Crystals that contain yttrium: net spin moments per atom

Below are 8 crystals that contain yttrium with their net spin moments per atom. The values come from calculations with SCAN, run in VASP 6.6.1. The geometries used here were relaxed with another method, PBEsol. Mean atomic mass is fixed by the formula. It is not an output of the calculations.

```json
[
  {"crystal": "Y2Mn2O7", "structure": "Fd-3m", "mean atomic mass (u)": 36, "net moment per atom (μB)": 0.5},
  {"crystal": "Y2Mo2O7", "structure": "Fd-3m", "mean atomic mass (u)": 44, "net moment per atom (μB)": 0.4},
  {"crystal": "BaYCrCuO5", "structure": "P4mm", "mean atomic mass (u)": 47, "net moment per atom (μB)": 0.3},
  {"crystal": "Y2MoN2O2", "structure": "P-6m2", "mean atomic mass (u)": 48, "net moment per atom (μB)": 0.2},
  {"crystal": "BaYCuRuO5", "structure": "P4mm", "mean atomic mass (u)": 52, "net moment per atom (μB)": 0.0},
  {"crystal": "YCo5", "structure": "P6/mmm", "mean atomic mass (u)": 64, "net moment per atom (μB)": 1.3},
  {"crystal": "GdY3Ni4Sb4", "structure": "P-43m", "mean atomic mass (u)": 95, "net moment per atom (μB)": 0.6},
  {"crystal": "ErY3Ni4Sb4", "structure": "P-43m", "mean atomic mass (u)": 96, "net moment per atom (μB)": 0.3}
]
```

Knowing the mean atomic mass does not help to predict the net spin moment per atom in this set. The net spin moment per atom is largest for YCo5 (1.3 μB) and smallest for BaYCuRuO5 (0.0 μB). The 5 crystals that contain oxygen have a mean net spin moment per atom of 0.3 μB. The others have a mean of 0.7 μB.